With UPET, the surface energy and mean nearest-neighbour distance were computed at the PET-OMat-S+D3(BJ) level for 12 films that contain zinc, which are collected in the following table.

| crystal | crystal structure | film | surface energy (J/m²) | mean nearest-neighbour distance (Å) |
|---|---|---|---|---|
| MgZn3O4(010) | Amm2 | 4.0 Å | 2.78 | 1.930 |
| ZnGeN2(11-20) | R3m | 9.7 Å | 1.50 | 1.859 |
| MgZnO2(11-20) | R3m | 4.9 Å | 1.46 | 1.899 |
| LaZnSbO(100) | P4/nmm | 6.3 Å | 0.94 | 2.463 |
| CdZnS2(11-20) | P3m1 | 5.9 Å | 0.54 | 2.368 |
| ZnTe(110) | zinc blende | 6.6 Å | 0.47 | 2.606 |
| ZnCdSe2(11-20) | R3m | 12.6 Å | 0.44 | 2.485 |
| Zn5Te3S2(11-20) | R3m | 6.1 Å | 0.44 | 2.420 |
| Zn4CdSe5(100) | I-4m2 | 4.0 Å | 0.44 | 2.414 |
| ZnHg2SeS2(11-20) | P3m1 | 6.2 Å | 0.38 | 2.439 |
| Zn2HgTe3(11-20) | P3m1 | 8.8 Å | 0.35 | 2.644 |
| ZnCdTe2(11-20) | P3m1 | 9.0 Å | 0.33 | 2.681 |

Crystals with a higher surface energy tend to have a smaller mean nearest-neighbour distance. One deviation is found for LaZnSbO(100) and Zn4CdSe5(100). The surface energy is 0.94 J/m² for LaZnSbO(100) and 0.44 J/m² for Zn4CdSe5(100), while the mean nearest-neighbour distance is 2.463 Å and 2.414 Å, so the mean nearest-neighbour distance of LaZnSbO(100) is larger despite its higher surface energy. Another exception is given by ZnTe(110) and ZnHg2SeS2(11-20). Although the surface energy of ZnTe(110) is higher than that of ZnHg2SeS2(11-20) (0.47 J/m² against 0.38 J/m²), the mean nearest-neighbour distance of ZnTe(110) is larger (2.606 Å against 2.439 Å). Of the crystals listed, 3 contain oxygen. Their mean surface energy is 1.73 J/m², against 0.54 J/m² for the remaining entries.